# Maximum shift of a host atom, outward shift of the neighbours and defect formation energy across a set of point defects in crystals that contain zirconium

Using VASP with PBEsol, the maximum shift of a host atom, outward shift of the neighbours and defect formation energy were calculated for 18 point defects in crystals that contain zirconium, and the results are gathered in the table.

| crystal | crystal structure | defect | max. shift of a host atom (Å) | mean outward shift of neighbours (Å) | defect formation energy (eV) |
|---|---|---|---|---|---|
| Sr2ZrTiO6 | I4/m | Ti-on-Sr antisite, cell of 30 atoms | 0.802 | -0.07 | 3.142 |
| ZrCuSi2 | P4/nmm | Zr-on-Cu antisite, cell of 32 atoms | 0.234 | 0.13 | 1.500 |
| ZrCuSiAs | P4/nmm | Zr-on-Si antisite, cell of 32 atoms | 0.103 | 0.10 | 2.915 |
| Ba2ZrHfO6 | P4/mmm | Zr-on-Ba antisite, cell of 30 atoms | 0.439 | -0.03 | 3.877 |
| ZrHfMo4 | F-43m | Mo vacancy, cell of 23 atoms | 0.122 | -0.12 | 3.430 |
| ZrHfTiN3 | P3m1 | Ti-on-Zr antisite, +1.5% biaxial strain in the (0001) plane, cell of 24 atoms | 0.064 | -0.05 | 0.356 |
| ZrCoBi | half-Heusler | Bi-on-Co antisite, cell of 24 atoms | 0.306 | 0.30 | 7.033 |
| ZrSe2 | P2_1/c | Se vacancy (4-fold site), cell of 23 atoms | 0.301 | 0.16 | 1.087 |
| ZrTi2 | P6/mmm | Ti-on-Zr antisite, cell of 36 atoms | 0.042 | -0.04 | -0.016 |
| ZrHfO4 | P-4m2 | O vacancy (next to 2 Hf), cell of 23 atoms | 0.077 | -0.05 | 6.286 |
| Zr5CdPb3 | P6_3/mcm | Cd-on-Pb antisite, cell of 36 atoms | 0.102 | -0.02 | 0.929 |
| ZrTiSi4 | P2/c | Zr-on-Ti antisite, cell of 36 atoms | 0.076 | 0.05 | 0.000 |
| Zr2Fe | I4/mcm | Fe vacancy, cell of 23 atoms | 0.034 | 0.02 | 1.750 |
| Zr3TiO8 | I-42m | O vacancy (4-fold site), cell of 23 atoms | 0.234 | -0.14 | 5.676 |
| ZrTiN2 | R-3m | Zr-on-Ti antisite, cell of 28 atoms | 0.058 | 0.06 | 0.128 |
| ZrSiC2 | P3m1 | Zr vacancy (site 2 of 3), cell of 35 atoms | 0.191 | 0.07 | 7.140 |
| ZrTa2C3 | I4/mmm | C vacancy (next to 2 Ta and 4 Zr), cell of 29 atoms | 0.158 | 0.07 | 0.506 |
| ZrCr2 | cubic Laves | Zr-on-Cr antisite, cell of 24 atoms | 0.117 | 0.12 | 1.420 |

For these crystals, the outward shift of the neighbours and the maximum shift of a host atom appear to vary independently of each other. Taken as a group, the 4 crystals that contain oxygen show a mean outward shift of the neighbours of -0.07 Å. For the remaining crystals the mean is 0.06 Å.